Crystals of the CsCl type compared by density of states near the Fermi level and Fermi velocity

Listed here are 15 crystals of the CsCl type together with their density of states near the Fermi level and Fermi velocity, each obtained from a PBE+SOC calculation in Elk. Before these calculations, each structure was relaxed with PBEsol.

```
crystal  DOS within 0.2 eV of the Fermi level (states/eV per atom)  mean Fermi velocity (×10⁵ m/s)
MnAl                                                         1.002                             2.6
YZn                                                          1.151                             2.9
MnZn                                                         0.488                             3.1
ScAg                                                         0.838                             4.4
LaAg                                                         1.067                             4.6
SrMg                                                         0.878                             4.6
MnAu                                                         0.612                             5.3
AlRu                                                         0.765                             5.6
SrCd                                                         0.688                             5.7
SrHg                                                         0.599                             5.7
YAu                                                          0.590                             5.7
YCu                                                          0.581                             5.8
ZrRu                                                         0.311                             7.0
HfRu                                                         0.231                             7.2
SrTl                                                         0.563                             7.2
```

On the whole, the Fermi velocity runs against the density of states near the Fermi level. Where the density of states near the Fermi level is higher, the Fermi velocity is usually lower. Not every pair follows it, however. For SrCd the density of states near the Fermi level is 0.688 states/eV per atom and for MnZn it is 0.488 states/eV per atom, so SrCd has the higher density of states near the Fermi level, but its Fermi velocity of 5.7 ×10⁵ m/s is higher than the 3.1 ×10⁵ m/s found for MnZn. Averaged over the 3 crystals that contain manganese, the Fermi velocity is 3.7 ×10⁵ m/s, against 5.5 ×10⁵ m/s for the rest.